## Distance to the site's neighbours and change in volume per atom of point defects in crystals that contain phosphorus

The table below lists the distance to the site's neighbours and change in volume per atom of 11 point defects in crystals that contain phosphorus, all calculated with PBEsol+D3(BJ) in GPAW.

```
crystal      crystal structure                      defect  mean distance to neighbours (Å)  change in volume (%)
ZnSiP2                   I-42d                      25% Sn                             2.46                   4.4
AlGaIn2P4                   Pm                      25% Si                             2.50                   2.3
B6P                       R-3m  Si-doped, cell of 28 atoms                             1.96                   1.4
GaP                zinc blende                    6.25% Se                             2.51                   0.8
GaAlP2                    P3m1  Si-doped, cell of 36 atoms                             2.39                   0.5
Al2Ga4As3P3               P3m1  Si-doped, cell of 36 atoms                             2.39                   0.4
Ga2In2SbP3                Amm2                    16.7% Si                             2.48                   0.3
Al2PN                      R3m   C-doped, cell of 28 atoms                             1.99                  −0.2
Al5GaAs3P3                P3m1   S-doped, cell of 36 atoms                             2.42                  −0.3
GaInP2                    P3m1                      25% Cd                             2.47                  −0.7
AlGa2AsP2                 P3m1  Si-doped, cell of 24 atoms                             2.34                  −0.8
```

The distance to the site's neighbours ranges from 1.96 Å for Si-doped B6P up to 2.51 Å for GaP with 6.25% Se. For these crystals, the change in volume per atom and the distance to the site's neighbours do not appear to be related in any clear way. Splitting the table in two is useful here: the 8 crystals that contain gallium average 2.44 Å in distance to the site's neighbours, and the others average 2.14 Å.